# Calculated change in volume per atom, distance to the site's neighbours and maximum gap near the Fermi level of indium-doped crystals that contain oxygen

We calculate the change in volume per atom, distance to the site's neighbours and maximum gap near the Fermi level of 10 indium-doped crystals that contain oxygen with PBEsol, using VASP, and collect the values in the table below.

```
crystal    crystal structure                      defect  change in volume (%)  mean distance to neighbours (Å)  max. gap near the Fermi level (eV)
ZnO              zinc blende  In-doped, cell of 32 atoms                 2.572                            2.090                                0.35
ZrHfO4                  Cmmm  In-doped, cell of 24 atoms                 1.067                            2.161                                3.58
HfTiO4                 I-4m2  In-doped, cell of 30 atoms                 1.004                            2.148                                2.32
ZnCr2O4             I4_1/amd  In-doped, cell of 28 atoms                 3.203                            2.078                                0.81
ZnWO4                   P2/c  In-doped, cell of 24 atoms                 2.920                            2.162                                2.90
Zn4SiSnO8                I-4  In-doped, cell of 28 atoms                 1.481                            2.127                                1.29
Si2GeSnO8               Cmmm  In-doped, cell of 48 atoms                 2.603                            2.083                                2.37
ScAl2GaO6                 R3  In-doped, cell of 40 atoms                 1.454                            2.156                                4.24
TiO2                P4_2/mnm  In-doped, cell of 24 atoms                 3.597                            2.128                                2.00
ZnCu2O4             I4_1/amd  In-doped, cell of 28 atoms                 2.498                            2.070                                0.28
```

Crystals with a larger maximum gap near the Fermi level tend to have a larger distance to the site's neighbours as well, though the relation is not strict. In-doped Si2GeSnO8 and In-doped Zn4SiSnO8 go against this tendency: In-doped Si2GeSnO8 has the larger maximum gap near the Fermi level (2.37 eV against 1.29 eV), yet its distance to the site's neighbours is smaller (2.083 Å against 2.127 Å). The maximum gap near the Fermi level ranges from 0.28 eV for In-doped ZnCu2O4 to 4.24 eV for In-doped ScAl2GaO6.